Here we compare 11 point defects in crystals that contain oxygen in terms of their change in volume per atom and distance to the site's neighbours. The values were computed with PET-OMAD-S, using UPET.

| crystal | crystal structure | defect | change in volume (%) | mean distance to neighbours (Å) |
|---|---|---|---|---|
| GaCuSn2O6 | R3 | Pb-doped, cell of 40 atoms | 3.778 | 2.41 |
| Ba3Nb2O8 | R-3m | 12.5% S | 9.626 | 2.31 |
| PbO2 | rutile | 3.12% C | 1.005 | 2.27 |
| ZnO | R3m | 20% In | 7.355 | 2.20 |
| HgSO4 | Pmn2_1 | 12.5% In | -0.856 | 2.17 |
| LiTa2AgO6 | R3 | Mg-doped, cell of 40 atoms | 0.080 | 2.15 |
| InCuO2 | R-3m | 25% Sn | 0.780 | 2.13 |
| IrO2 | rutile | 12.5% Se | 1.034 | 2.02 |
| In2CdO4 | spinel | Al-doped, cell of 28 atoms | -3.342 | 1.97 |
| HfWO5 | Pm | 20% N, +2% biaxial strain in the (100) plane | 0.756 | 1.97 |
| Pt2PbO4 | P-1 | 6.25% N | -0.410 | 1.95 |

- On the whole, the change in volume per atom is larger in crystals whose distance to the site's neighbours is larger, although not in every case.
- The tendency breaks down for HgSO4 with 12.5% In and IrO2 with 12.5% Se: HgSO4 with 12.5% In has the larger distance to the site's neighbours of the two (2.17 Å against 2.02 Å), yet its change in volume per atom (-0.856 %) is smaller than that of IrO2 with 12.5% Se (1.034 %).
- In this set, no crystal exceeds Ba3Nb2O8 with 12.5% S in change in volume per atom (9.626 %), and none falls below Al-doped In2CdO4 (-3.342 %).